The table below lists the volume per atom and elastic constant C13 of 7 crystals of four elements, as calculated with r2SCAN in VASP.

| crystal | volume per atom (Å³) | C13 (GPa) |
|---|---|---|
| Sr2InSbO6 (P4/mmm) | 13.7 | 71.69 |
| AlGaAg2S4 (I-42m) | 21.3 | 59.30 |
| Cu2HgSiSe4 (I-42m) | 22.6 | 56.46 |
| GaIn2AsP2 (I-4m2) | 24.7 | 52.55 |
| Be2SiSnSb4 (I-4) | 26.5 | 36.99 |
| CdHg2Te2Se (P3m1) | 33.5 | 29.27 |
| KHfPBr2 (P-6m2) | 30.9 | 17.18 |

A smaller volume per atom was usually found in the crystals whose elastic constant C13 was higher. This tendency did not hold for CdHg2Te2Se and KHfPBr2. Although CdHg2Te2Se had the higher elastic constant C13 (29.27 GPa against 17.18 GPa), its volume per atom of 33.5 Å³ was larger than the 30.9 Å³ of KHfPBr2. The highest elastic constant C13 in the table was that of Sr2InSbO6 (71.69 GPa), and the lowest was that of KHfPBr2 (17.18 GPa).